## Table of band gap and formation energy: crystals of space group P2_1/c that contain selenium

For 9 crystals of space group P2_1/c that contain selenium, band gap and formation energy were calculated with PBEsol, using Quantum ESPRESSO 7.5. The table gives the results. Mean atomic mass is a property of the formula, not a result of these runs.

```
crystal    band gap (eV)  formation energy (eV/atom)  mean atomic mass (u)
ZnCdSe2O6          3.315                     −1.0772                 43.17
CsInSe3            1.321                     −0.7058                 96.93
ZnCdSe4            0.576                     −0.3231                 82.28
LiSe2C             0.453                     −0.0828                 44.22
PdPtSe4            0.231                     −0.2661                102.90
WSe3               0.000                     −0.0673                105.19
MnTeSe             0.000                     −0.1998                 87.17
GeSnSe4            0.000                     −0.1507                 84.54
PdSeS              0.000                     −0.2868                 72.48
```

As a rule, where the formation energy is higher, the band gap is smaller. Against the trend, LiSe2C has a higher formation energy than PdSeS, −0.0828 eV/atom against −0.2868 eV/atom, and a band gap that is larger, 0.453 eV against 0.000 eV.